Summary of volume per atom, maximum atomic spin moment and density for crystals that contain gold

Calculations with PBEsol in SIESTA 5.4.2 gave the volume per atom, maximum atomic spin moment and density listed here for 6 crystals that contain gold. The mean atomic mass needed no calculation beyond the formula.

```
crystal,structure,volume per atom (Å³),max. spin moment of an atom (μB),mean atomic mass (u),density (g/cm³)
MnAlAu2,Heusler,15.8,3.90,119,12.52
MnAu2,I4/mmm,16.2,3.85,150,15.36
Co3Au3O8,R32,11.6,1.24,64,9.15
Mn2CoAu,P4/mmm,13.7,3.60,91,11.11
MnIn4Au,I422,21.1,3.36,119,9.31
Zn2CrAu,P4/mmm,14.4,3.33,95,10.93
```

A larger maximum atomic spin moment tended to go with a higher density. A counterexample was MnAlAu2 compared with MnAu2. Its maximum atomic spin moment of 3.90 μB exceeded the 3.85 μB of MnAu2, but its density of 12.52 g/cm³ was lower than the 15.36 g/cm³ of MnAu2. Of all entries, the density was highest for MnAu2 (15.36 g/cm³) and lowest for Co3Au3O8 (9.15 g/cm³).